Table of mean nearest-neighbour distance, density of states near the Fermi level and Fermi velocity for crystals that contain vanadium

The table lists the mean nearest-neighbour distance, density of states near the Fermi level and Fermi velocity of 17 crystals that contain vanadium, as calculated with PBEsol in SIESTA. Values of mean atomic mass are taken from the formula and were not calculated.

```
crystal     structure  mean atomic mass (u)  mean nearest-neighbour distance (Å)  DOS within 0.2 eV of the Fermi level (states/eV per atom)  mean Fermi velocity (×10⁵ m/s)
TaV              Cmmm                   116                                 2.68                                                        1.6                           4.038
VRuSi    half-Heusler                    60                                 2.46                                                        1.5                           2.266
VNiSi    half-Heusler                    46                                 2.35                                                        1.3                           1.389
VNi2Sn        Heusler                    72                                 2.59                                                        1.2                           1.948
TiVSi    half-Heusler                    42                                 2.58                                                        1.0                           3.336
V2Al           I4/mmm                    43                                 2.56                                                        0.9                           2.863
VCo3       Cu3Au type                    57                                 2.45                                                        0.9                           2.759
VNi2             Immm                    56                                 2.49                                                        0.8                           3.499
YVCoAu           Amm2                    99                                 2.46                                                        0.7                           2.359
TaVH               Cm                    78                                 1.83                                                        0.6                           4.475
NbVC             P3m1                    52                                 2.08                                                        0.6                           2.291
TiVC2            Pmmm                    31                                 2.09                                                        0.5                           4.208
VC          rock salt                    31                                 2.07                                                        0.5                           4.817
VMoN2           P-3m1                    44                                 2.08                                                        0.5                           5.010
LiVS2           P-3m1                    31                                 2.41                                                        0.4                           2.957
ZrVCN             R3m                    42                                 2.15                                                        0.4                           4.103
VB               Cmcm                    31                                 2.01                                                        0.3                           4.022
```

- In general, the mean nearest-neighbour distance is larger where the density of states near the Fermi level is higher.
- One exception is given by VNiSi and VNi2, with values of density of states near the Fermi level of 1.3 states/eV per atom and 0.8 states/eV per atom and values of mean nearest-neighbour distance of 2.35 Å and 2.49 Å. Here the crystal with the higher density of states near the Fermi level, VNiSi, has the smaller mean nearest-neighbour distance.
- The largest mean nearest-neighbour distance in the table is found for TaV (2.68 Å), the smallest for TaVH (1.83 Å).